Densities of states near the Fermi level for crystals that contain hafnium

FLEUR MaX-R8.1 was used with PBEsol to calculate the densities of states near the Fermi level of the 8 crystals that contain hafnium tabulated below. The crystal structures had been relaxed beforehand with r2SCAN, not with the method used for these calculations. The mean atomic mass is not a calculated result. It follows directly from the chemical formula.

```json
[
  {"crystal": "HfSe", "structure": "WC type", "DOS within 0.2 eV of the Fermi level (states/eV per atom)": 0.096, "mean atomic mass (u)": 128.73},
  {"crystal": "Hf3Bi", "structure": "P6_3/mmc", "DOS within 0.2 eV of the Fermi level (states/eV per atom)": 1.242, "mean atomic mass (u)": 186.11},
  {"crystal": "HfMo2", "structure": "cubic Laves", "DOS within 0.2 eV of the Fermi level (states/eV per atom)": 0.528, "mean atomic mass (u)": 123.46},
  {"crystal": "HfTa2NbN4", "structure": "Pmm2", "DOS within 0.2 eV of the Fermi level (states/eV per atom)": 0.414, "mean atomic mass (u)": 86.17},
  {"crystal": "HfAl3", "structure": "I4/mmm", "DOS within 0.2 eV of the Fermi level (states/eV per atom)": 0.289, "mean atomic mass (u)": 64.86},
  {"crystal": "Hf2Mo2CN3", "structure": "R-3m", "DOS within 0.2 eV of the Fermi level (states/eV per atom)": 0.450, "mean atomic mass (u)": 75.36},
  {"crystal": "ZrHfRuN3", "structure": "P3m1", "DOS within 0.2 eV of the Fermi level (states/eV per atom)": 0.362, "mean atomic mass (u)": 68.80},
  {"crystal": "HfTi2NbSi4", "structure": "Pmmm", "DOS within 0.2 eV of the Fermi level (states/eV per atom)": 0.578, "mean atomic mass (u)": 59.93}
]
```

There is no discernible trend connecting density of states near the Fermi level with mean atomic mass in this set. Hf3Bi has the highest density of states near the Fermi level of all entries, at 1.242 states/eV per atom. At the other end is HfSe, with 0.096 states/eV per atom.